# Crystals of space group P-3m1 and their calculated density of states near the Fermi level, volume per atom and formation energy

Listed below are the density of states near the Fermi level, volume per atom and formation energy of 7 crystals of space group P-3m1, as calculated in VASP 6.6.1 with SCAN.

```
crystal,DOS within 0.2 eV of the Fermi level (states/eV per atom),volume per atom (Å³),formation energy (eV/atom)
SrAl2Si2,0.1,22.54,-0.347
Ir3Si2,0.2,13.65,-0.727
SrSi2Pb2,0.2,29.01,-0.011
Al3Ru2,0.3,15.07,-0.595
Pt3Si2,0.3,15.56,-0.666
Ti2MoN3,0.5,9.65,-1.389
Ru3Si2,1.0,13.61,-0.390
```

- On the whole, the formation energy is higher where the volume per atom is larger.
- Pt3Si2 departs from this tendency: its volume per atom is larger than that of Ru3Si2 (15.56 Å³ against 13.61 Å³), yet its formation energy is lower (-0.666 eV/atom against -0.390 eV/atom).
- The volume per atom ranges from 9.65 Å³ for Ti2MoN3 to 29.01 Å³ for SrSi2Pb2.